Values of ionisation energy, electron affinity and minimum direct gap for 17 films that contain cadmium are given below. They were calculated with VASP at the r2SCAN level. Structures were taken from an earlier relaxation with PBEsol.

```
crystal	crystal structure	film	ionisation energy (eV)	electron affinity (eV)	minimum direct gap (eV)
MgCdSe2(110)	I-42d	4.2 Å	6.34	3.43	2.908
Li2CdSiO4(100)	C2/m	14.4 Å	2.84	0.54	2.594
MgCdSeS(11-20)	–	8 Å, Se at the surface	6.26	3.71	2.550
MgCdTe2(110)	I-42d	11.4 Å	5.83	3.39	2.433
Cd2AsCl(11-20)	P3m1	4.4 Å	5.73	3.62	2.417
Cd5TeSe2S2(100)	Imm2	4.3 Å	5.97	3.56	2.413
Zn2CdHgS4(010)	Cm	5.9 Å	6.24	3.83	2.410
Cd2As2SeO6(110)	–	11 Å, Se at the surface	6.66	4.57	2.090
MgZn2Cd2Te5(010)	Imm2	6.7 Å	5.36	3.55	1.976
Cd2HgSe2S(100)	Imm2	4.3 Å	5.83	4.00	1.837
CdTe(110)	zinc blende	13.8 Å	5.49	3.76	1.734
ZnCdHgSe3(11-20)	P3m1	10.5 Å	5.77	4.42	1.352
CdHgSeS(11-20)	R3m	8.5 Å	5.85	4.50	1.350
CdGeP2(110)	I-42d	10.1 Å	5.59	4.49	1.280
CdO(110)	zinc blende	3.6 Å	5.86	4.60	1.268
CdHgTeS(11-20)	R3m	8.7 Å	5.59	4.37	1.211
Cd2SnO4(010)	Pbam	14.9 Å	6.05	5.08	0.971
```

The minimum direct gap and the electron affinity tend to move in opposite directions in this table. An exception: Cd2As2SeO6(110) has a larger minimum direct gap than CdHgTeS(11-20) (2.090 eV against 1.211 eV), yet its electron affinity of 4.57 eV is larger than the 4.37 eV of CdHgTeS(11-20). Of all crystals listed, MgCdSe2(110) has the largest minimum direct gap (2.908 eV) and Cd2SnO4(010) the smallest (0.971 eV). With 2.594 eV and 2.550 eV, the minimum direct gaps of Li2CdSiO4(100) and MgCdSeS(11-20) nearly match. Their electron affinities, 0.54 eV and 3.71 eV, do not. Mean minimum direct gap: 2.467 eV for the 4 crystals that contain magnesium, 1.764 eV for the rest.